These are calculated values, not measured ones: volume per atom, band gap and density for 13 crystals of space group I-4m2, computed with optB86b-vdW using VASP. The mean atomic mass column needs no calculation, since it is fixed by the formula.

| crystal | volume per atom (Å³) | mean atomic mass (u) | band gap (eV) | density (g/cm³) |
|---|---|---|---|---|
| AlB2N3 | 7.36 | 15.1 | 3.253 | 3.4 |
| GaPb | 25.79 | 138.5 | 0.000 | 8.9 |
| Mg5Se3S2 | 24.87 | 42.3 | 2.767 | 2.8 |
| Hg5Se3S2 | 28.45 | 130.4 | 0.000 | 7.6 |
| AlGa2N3 | 11.21 | 34.7 | 2.380 | 5.1 |
| Cd5Se3S2 | 27.57 | 86.3 | 0.599 | 5.2 |
| TaAl2Ni | 14.61 | 73.4 | 0.000 | 8.3 |
| In5As4P | 28.35 | 90.5 | 0.000 | 5.3 |
| GaIn2Sb2P | 30.11 | 95.6 | 0.000 | 5.3 |
| AlIn2N3 | 13.84 | 49.8 | 0.467 | 6.0 |
| MgScSe2I | 29.38 | 70.8 | 1.738 | 4.0 |
| Zn5Se3S2 | 21.70 | 62.8 | 1.411 | 4.8 |
| Li2MgZrO4 | 9.93 | 24.2 | 3.133 | 4.0 |

The extremes of the volume per atom are GaIn2Sb2P at 30.11 Å³ and AlB2N3 at 7.36 Å³. There is a tendency for the mean atomic mass to be higher where the volume per atom is larger. The trend breaks for MgScSe2I and GaPb. Although MgScSe2I has the larger volume per atom of the two (29.38 Å³ and 25.79 Å³), its mean atomic mass is lower, at 70.8 u against 138.5 u. The trend also fails for Mg5Se3S2 and TaAl2Ni. For Mg5Se3S2 the volume per atom is 24.87 Å³, against 14.61 Å³ for TaAl2Ni, so its volume per atom is larger. Its mean atomic mass, however, is lower: 42.3 u compared with 73.4 u.